Results for crystals of three elements: density, mean nearest-neighbour distance and maximum zone-centre phonon frequency without LO shift

For 16 crystals of three elements I computed the density, mean nearest-neighbour distance and maximum zone-centre phonon frequency without LO shift with GFN1-xTB in tblite 0.8.0. The table gives the results. Unlike the other columns, the mean atomic mass follows directly from the formula.

```json
[
  {"crystal": "Si6SnPb", "structure": "R3m", "density (g/cm³)": 4.16, "mean nearest-neighbour distance (Å)": 2.483, "max. phonon at Γ, no LO shift (cm⁻¹)": 440.2, "mean atomic mass (u)": 62},
  {"crystal": "In4AsN3", "structure": "P-43m", "density (g/cm³)": 6.16, "mean nearest-neighbour distance (Å)": 2.299, "max. phonon at Γ, no LO shift (cm⁻¹)": 413.1, "mean atomic mass (u)": 72},
  {"crystal": "WMoSe4", "structure": "Pmmn", "density (g/cm³)": 8.53, "mean nearest-neighbour distance (Å)": 2.535, "max. phonon at Γ, no LO shift (cm⁻¹)": 305.3, "mean atomic mass (u)": 99},
  {"crystal": "Ag5Br4F", "structure": "I4/mmm", "density (g/cm³)": 5.93, "mean nearest-neighbour distance (Å)": 2.627, "max. phonon at Γ, no LO shift (cm⁻¹)": 250.8, "mean atomic mass (u)": 88},
  {"crystal": "Si2Ge3Sn", "structure": "I-4m2", "density (g/cm³)": 4.43, "mean nearest-neighbour distance (Å)": 2.482, "max. phonon at Γ, no LO shift (cm⁻¹)": 340.1, "mean atomic mass (u)": 65},
  {"crystal": "Si4GeSn3", "structure": "R3m", "density (g/cm³)": 4.32, "mean nearest-neighbour distance (Å)": 2.520, "max. phonon at Γ, no LO shift (cm⁻¹)": 381.6, "mean atomic mass (u)": 68},
  {"crystal": "Al4AsP3", "structure": "I-42m", "density (g/cm³)": 2.67, "mean nearest-neighbour distance (Å)": 2.395, "max. phonon at Γ, no LO shift (cm⁻¹)": 392.3, "mean atomic mass (u)": 34},
  {"crystal": "Ga3In2As5", "structure": "Imm2", "density (g/cm³)": 5.49, "mean nearest-neighbour distance (Å)": 2.472, "max. phonon at Γ, no LO shift (cm⁻¹)": 256.0, "mean atomic mass (u)": 81},
  {"crystal": "WSeS", "structure": "P-6m2", "density (g/cm³)": 9.14, "mean nearest-neighbour distance (Å)": 2.467, "max. phonon at Γ, no LO shift (cm⁻¹)": 444.1, "mean atomic mass (u)": 98},
  {"crystal": "B2PN", "structure": "P-6m2", "density (g/cm³)": 2.13, "mean nearest-neighbour distance (Å)": 1.716, "max. phonon at Γ, no LO shift (cm⁻¹)": 1363.1, "mean atomic mass (u)": 17},
  {"crystal": "LiW6Se8", "structure": "R-3", "density (g/cm³)": 9.85, "mean nearest-neighbour distance (Å)": 2.542, "max. phonon at Γ, no LO shift (cm⁻¹)": 471.1, "mean atomic mass (u)": 116},
  {"crystal": "Al4GaAs5", "structure": "R3m", "density (g/cm³)": 4.14, "mean nearest-neighbour distance (Å)": 2.423, "max. phonon at Γ, no LO shift (cm⁻¹)": 366.4, "mean atomic mass (u)": 55},
  {"crystal": "In3AsP2", "structure": "I-4m2", "density (g/cm³)": 4.93, "mean nearest-neighbour distance (Å)": 2.590, "max. phonon at Γ, no LO shift (cm⁻¹)": 338.9, "mean atomic mass (u)": 80},
  {"crystal": "Ga3SbAs4", "structure": "P3m1", "density (g/cm³)": 5.18, "mean nearest-neighbour distance (Å)": 2.495, "max. phonon at Γ, no LO shift (cm⁻¹)": 241.3, "mean atomic mass (u)": 79},
  {"crystal": "Al3As2P", "structure": "Cmc2_1", "density (g/cm³)": 3.37, "mean nearest-neighbour distance (Å)": 2.383, "max. phonon at Γ, no LO shift (cm⁻¹)": 404.7, "mean atomic mass (u)": 44},
  {"crystal": "Al5InP6", "structure": "P3m1", "density (g/cm³)": 2.70, "mean nearest-neighbour distance (Å)": 2.413, "max. phonon at Γ, no LO shift (cm⁻¹)": 406.8, "mean atomic mass (u)": 36}
]
```

As a tendency, I see a higher mean atomic mass in the crystals whose density is higher. In4AsN3 and Ga3In2As5 go against this. In4AsN3 has the higher density of the two (6.16 g/cm³ against 5.49 g/cm³), but its mean atomic mass of 72 u is lower than the 81 u of Ga3In2As5. I find Ga3In2As5 less dense than In4AsN3, although its atoms are heavier. The explanation is the volume per atom, which is 24.60 Å³ for Ga3In2As5 and 19.43 Å³ for In4AsN3. The 3 crystals that contain selenium have a mean density of 9.17 g/cm³, the others one of 4.28 g/cm³. LiW6Se8 has the highest density in the table (9.85 g/cm³), and B2PN has the lowest density (2.13 g/cm³).